The calculations cover 15 point defects in crystals that contain titanium. They were run with PBE in VASP. The table collects the resulting density of states near the Fermi level and substitution energy.

| crystal | crystal structure | defect | DOS within 0.4 eV of the Fermi level (states/eV per atom) | substitution energy (eV) |
|---|---|---|---|---|
| HfTiC2 | R-3m | N-doped, cell of 28 atoms | 0.16 | -2.0 |
| Hf3TiC4 | R-3m | P-doped, cell of 32 atoms | 0.17 | 0.3 |
| Ti2NbAlC2 | P3m1 | W-doped, cell of 48 atoms | 0.33 | 1.0 |
| TiAl6W | C2/m | Sn-doped, cell of 24 atoms | 0.34 | 1.4 |
| TiS | WC type | Hf-doped, cell of 36 atoms | 0.34 | 0.1 |
| ZrTiSi2 | Pmn2_1 | Ge-doped, cell of 32 atoms | 0.38 | 0.4 |
| HfTi2NbN4 | P3m1 | Zr-doped, cell of 32 atoms | 0.40 | 0.0 |
| ZrTi3Si4 | Pm | Sc-doped, −2.4% biaxial strain in the (100) plane, cell of 32 atoms | 0.40 | 0.3 |
| TiSi | Pnma | Hf-doped, cell of 32 atoms | 0.42 | 0.1 |
| Ti4AlCdC2 | P-6m2 | Zn-doped, cell of 32 atoms | 0.59 | 0.7 |
| TiO | Pm-3m | F-doped, cell of 24 atoms | 0.59 | 0.1 |
| TiTaMo6 | P4/mmm | Mg-doped, cell of 32 atoms | 0.72 | 2.2 |
| TiNbC | P3m1 | Zr-doped, cell of 27 atoms | 0.81 | 0.1 |
| Ti2CdPb | Pmmm | In-doped, cell of 32 atoms | 0.91 | -0.2 |
| Ti | hcp | Mo-doped, cell of 36 atoms | 1.30 | 0.6 |

The highest density of states near the Fermi level in the table is that of Mo-doped Ti. The lowest is that of N-doped HfTiC2. In this table, knowing the density of states near the Fermi level of a crystal tells us little about its substitution energy. Split the table into two groups. The 3 crystals that contain hafnium average 0.24 states/eV per atom in density of states near the Fermi level. The rest average 0.59 states/eV per atom.

The defect energies use the pure elements as the source and sink of atoms. The defects themselves are neutral.